Table of net spin moment per atom and volume per atom for crystals that contain iron

For 7 crystals that contain iron the net spin moment per atom and volume per atom were computed with r2SCAN, using the unnamed code, and the results are listed below. Unlike the other columns, the mean atomic mass does not depend on the calculations. It is given by the formula.

| crystal | net moment per atom (μB) | volume per atom (Å³) | mean atomic mass (u) |
|---|---|---|---|
| FeAl2O4 (spinel) | 0.00 | 9.6 | 25 |
| LiVFeO4 (Cmcm) | 0.57 | 10.8 | 25 |
| KFeF3 (cubic perovskite) | 0.00 | 13.8 | 30 |
| KHf2FeO6 (Amm2) | 0.50 | 13.8 | 55 |
| Fe5Co4Pt (P4/mmm) | 2.30 | 12.0 | 71 |
| In5Fe6Pb (Immm) | 1.20 | 18.8 | 93 |
| FeCoPt2 (Cmmm) | 1.52 | 13.6 | 126 |

The 3 crystals that contain oxygen have a mean net spin moment per atom of 0.36 μB, while the rest average 1.25 μB. The mean atomic mass and the net spin moment per atom broadly move together here. A higher mean atomic mass usually means a larger net spin moment per atom, though not in every case. KFeF3 goes against this. Its mean atomic mass is higher than that of LiVFeO4 (30 u against 25 u), yet its net spin moment per atom is smaller (0.00 μB against 0.57 μB).